Calculated mean nearest-neighbour distance and surface energy of films with (10-10) faces that contain carbon

Below are 9 films with (10-10) faces that contain carbon. For each one, SevenNet calculations at the SevenNet-0 level give the mean nearest-neighbour distance and surface energy shown.

```
crystal,crystal structure,film,mean nearest-neighbour distance (Å),surface energy (J/m²)
ZrHf2C3(10-10),P-3m1,11.4 Å,2.246,3.61
ZrTaC2(10-10),R-3m,5.6 Å,2.125,3.37
Ta2NbC3(10-10),P-3m1,8.2 Å,2.110,3.12
Zr2CN(10-10),R-3m,5.6 Å,2.122,2.77
Nb2AlC(10-10),P6_3/mmc,8.1 Å,2.315,2.62
TiC(10-10),P6_3/mmc,12.4 Å,2.080,2.06
Hf2CN(10-10),P-3m1,5.5 Å,2.226,2.02
NbSiC2(10-10),P6_3mc,8.3 Å,1.900,1.84
ScNbInC(10-10),P6_3mc,8.4 Å,2.364,1.66
```

The mean nearest-neighbour distance is largest for ScNbInC(10-10), at 2.364 Å, and smallest for NbSiC2(10-10), at 1.900 Å. If you sort by mean nearest-neighbour distance, the surface energies come out with no clear pattern.